### Values of surface energy and mean nearest-neighbour distance calculated for films that contain aluminium

The table lists the surface energy and mean nearest-neighbour distance of 8 films that contain aluminium, calculated with PET-MAD-S 1.6 in UPET 0.3.1.

| crystal | crystal structure | film | surface energy (J/m²) | mean nearest-neighbour distance (Å) |
|---|---|---|---|---|
| AlGa2Sb2As(100) | Imm2 | 6.4 Å | 0.661 | 2.549 |
| AlBPN(11-20) | R3m | 9.5 Å | 1.544 | 1.722 |
| ScAlN2(001) | I4_1/amd | 4.2 Å | 1.582 | 2.049 |
| AlAg(11-20) | R-3m | 8.9 Å | 1.059 | 2.733 |
| AlBSbAs(11-20) | P3m1 | 7.5 Å | 0.195 | 2.246 |
| AlIr(11-20) | R-3m | 7.0 Å | 2.320 | 2.529 |
| AlAs(11-20) | wurtzite | 16.0 Å | 0.764 | 2.438 |
| Al5Cu3Ru2(100) | C2/m | 6.1 Å | 2.297 | 2.467 |

Between the mean nearest-neighbour distance and the surface energy of these crystals there is no clear connection.